# Calculated band gap and electron affinity across films that contain arsenic

The table below lists band gap and electron affinity for 15 films that contain arsenic, all calculated with RPBE in GPAW. For the structures, we relied on a prior relaxation with PBEsol.

\begin{tabular}{lrrrr}
\hline
crystal & crystal structure & film & band gap (eV) & electron affinity (eV) \\
\hline
AlInAsP(010) & Cc & 4.1 Å & 2.0 & 3.36 \\
AlAs(11-20) & wurtzite & 10.0 Å & 1.6 & 3.63 \\
GaInAsN(11-20) & P3m1 & 3.6 Å & 1.4 & 3.59 \\
GaIn2As2P(010) & Cm & 8.3 Å & 1.2 & 3.72 \\
In3AsP2(11-20) & P3m1 & 8.4 Å & 1.2 & 3.81 \\
CuAgAs2S2(100) & Pmn2\_1 & 5.7 Å & 1.1 & 3.70 \\
AlGa2AsP2(11-20) & P3m1 & 9.8 Å & 0.9 & 4.22 \\
In2SbAs(11-20) & P3m1 & 6.7 Å & 0.8 & 4.12 \\
Mg2AsCl(11-20) & R3m & 6.5 Å & 0.7 & 3.84 \\
K4ZnAs2(11-20) & R-3m & 14.2 Å & 0.5 & 2.30 \\
Al3BiAs2(100) & I-4m2 & 8.3 Å & 0.4 & 3.87 \\
B2SbAs(11-20) & R3m & 7.1 Å & 0.4 & 4.29 \\
Cu2AsBr(11-20) & P3m1 & 5.3 Å & 0.4 & 3.82 \\
AlGa3As2P2(010) & Cm & 5.9 Å & 0.4 & 4.76 \\
Ga4Sb2AsP(010) & Cm & 6.2 Å & 0.2 & 4.51 \\
\hline
\end{tabular}

If you compare crystals two at a time, the one with the larger electron affinity mostly has the smaller band gap. Look at In3AsP2(11-20) and K4ZnAs2(11-20) to see that the rule is not strict: In3AsP2(11-20) has a larger electron affinity (3.81 eV against 2.30 eV), but a larger band gap (1.2 eV against 0.5 eV). Likewise, when we compare AlGa2AsP2(11-20) with Cu2AsBr(11-20), we see a larger electron affinity for AlGa2AsP2(11-20) (4.22 eV vs. 3.82 eV) together with a larger band gap (0.9 eV vs. 0.4 eV). Among the crystals that contain antimony, 3 in number, the mean electron affinity is 4.31 eV. For the other crystals it is 3.72 eV. Looking at the electron affinity, AlGa3As2P2(010) sits at the top with 4.76 eV, while K4ZnAs2(11-20) is at the bottom with 2.30 eV. For In3AsP2(11-20) the electron affinity is 3.81 eV, for Al3BiAs2(100) it is 3.87 eV, which is nearly the same. The band gap, however, is 1.2 eV for In3AsP2(11-20) and 0.4 eV for Al3BiAs2(100).